ABINIT calculations at the PBEsol level supplied the elastic constant C33 and volume per atom of the 14 crystals of three elements collected here.

| crystal | structure | C33 (GPa) | volume per atom (Å³) |
|---|---|---|---|
| Al2CdSe4 | I-4 | 52.35 | 25.27 |
| Al6SbP5 | P3m1 | 160.97 | 21.73 |
| Ga2SbP | P-4m2 | 104.35 | 24.09 |
| Sc2AlN3 | P-3m1 | 485.55 | 10.24 |
| Al4SbAs3 | I-42m | 99.49 | 24.34 |
| Be2CdS3 | I-4m2 | 137.20 | 17.21 |
| GaAlSb2 | P-4m2 | 80.73 | 28.88 |
| GaAlP2 | P-4m2 | 131.45 | 20.30 |
| HfTa2C3 | I4/mmm | 706.55 | 11.32 |
| ZnAl2Se4 | I-4 | 64.48 | 23.57 |
| YAlN2 | P3m1 | 205.51 | 14.10 |
| GaAlSb2 | I-42d | 80.92 | 28.88 |
| Zn2BeS3 | R3m | 171.19 | 17.51 |
| ZnSnP2 | I-42d | 110.22 | 22.29 |

Across the table, elastic constants C33 run from 52.35 GPa for Al2CdSe4 to 706.55 GPa for HfTa2C3. Sorting the table by elastic constant C33 reveals a broad trend: crystals with a higher elastic constant C33 mostly have a smaller volume per atom. One pair that goes against it is Al4SbAs3 and ZnAl2Se4. Although Al4SbAs3 has the higher elastic constant C33, 99.49 GPa compared with 64.48 GPa, its volume per atom of 24.34 Å³ is larger than the 23.57 Å³ of ZnAl2Se4.